### Computed maximum atomic spin moment and gap between filled and empty levels, point defects in crystals that contain manganese

Calculations with BLYP in SIESTA 5.4.2 gave the maximum atomic spin moment and gap between filled and empty levels of the 7 point defects in crystals that contain manganese in this table. The structures had been relaxed beforehand with a different method, PBEsol.

```
crystal,crystal structure,defect,max. spin moment of an atom (μB),gap between filled and empty levels (eV)
Li2MnF5,C2/c,"Pt-doped, cell of 32 atoms",3.546,1.0
Mn2O3,Ia-3,"Mn vacancy (site 1 of 2), cell of 39 atoms",3.673,0.2
RbMnSb,P4/nmm,"Zn-doped, −1.5% biaxial strain in the (001) plane, cell of 24 atoms",3.872,0.4
ZrTiMn2O6,R3,"O interstitial, cell of 41 atoms",4.421,0.0
MnSnO4,P2/m,"O vacancy (3-fold site), cell of 23 atoms",2.856,0.3
MnCr2O4,I4_1md,"O vacancy (site 2 of 2), cell of 27 atoms",4.425,0.9
BaMnO3,P6_3/mmc,"Ba vacancy (site 1 of 2), cell of 39 atoms",2.582,0.0
```

Compare the O interstitial in ZrTiMn2O6 (maximum atomic spin moment 4.421 μB, gap between filled and empty levels 0.0 eV) with the O vacancy in MnCr2O4 (maximum atomic spin moment 4.425 μB, gap between filled and empty levels 0.9 eV): close in maximum atomic spin moment, clearly apart in gap between filled and empty levels. Sorting by maximum atomic spin moment does not sort the crystals by gap between filled and empty levels in any clear way.